# Calculated mean nearest-neighbour distance and effective electron mass for crystals of space group P4/mmm

Here we have 13 crystals of space group P4/mmm, and the table gives their mean nearest-neighbour distance and effective electron mass as we calculate them with revPBE in SIESTA.

```json
[
  {"crystal": "ScAlBi2O6", "mean nearest-neighbour distance (Å)": 2.096, "electron mass (mₑ)": 0.173},
  {"crystal": "Ba2ZrSnO6", "mean nearest-neighbour distance (Å)": 2.290, "electron mass (mₑ)": 0.280},
  {"crystal": "TiSnPb2O6", "mean nearest-neighbour distance (Å)": 2.170, "electron mass (mₑ)": 0.297},
  {"crystal": "Ca2ZrSnO6", "mean nearest-neighbour distance (Å)": 2.227, "electron mass (mₑ)": 0.306},
  {"crystal": "ZrSnPb2O6", "mean nearest-neighbour distance (Å)": 2.263, "electron mass (mₑ)": 0.329},
  {"crystal": "Ba2TiSnO6", "mean nearest-neighbour distance (Å)": 2.206, "electron mass (mₑ)": 0.371},
  {"crystal": "BaSrTi2O6", "mean nearest-neighbour distance (Å)": 2.154, "electron mass (mₑ)": 0.597},
  {"crystal": "Ba2ZrTiO6", "mean nearest-neighbour distance (Å)": 2.214, "electron mass (mₑ)": 0.635},
  {"crystal": "Ti2SiPb3O9", "mean nearest-neighbour distance (Å)": 2.081, "electron mass (mₑ)": 0.659},
  {"crystal": "Ba2HfTiO6", "mean nearest-neighbour distance (Å)": 2.212, "electron mass (mₑ)": 0.700},
  {"crystal": "Ti2SnPb3O9", "mean nearest-neighbour distance (Å)": 2.162, "electron mass (mₑ)": 0.753},
  {"crystal": "ZrTi2Pb3O9", "mean nearest-neighbour distance (Å)": 2.161, "electron mass (mₑ)": 0.771},
  {"crystal": "HfTiPb2O6", "mean nearest-neighbour distance (Å)": 2.175, "electron mass (mₑ)": 0.791}
]
```

Sorting by effective electron mass doesn't sort the crystals by mean nearest-neighbour distance in any clear way. If we scan the mean nearest-neighbour distance column, Ba2ZrSnO6 comes out on top and Ti2SiPb3O9 ends up at the bottom.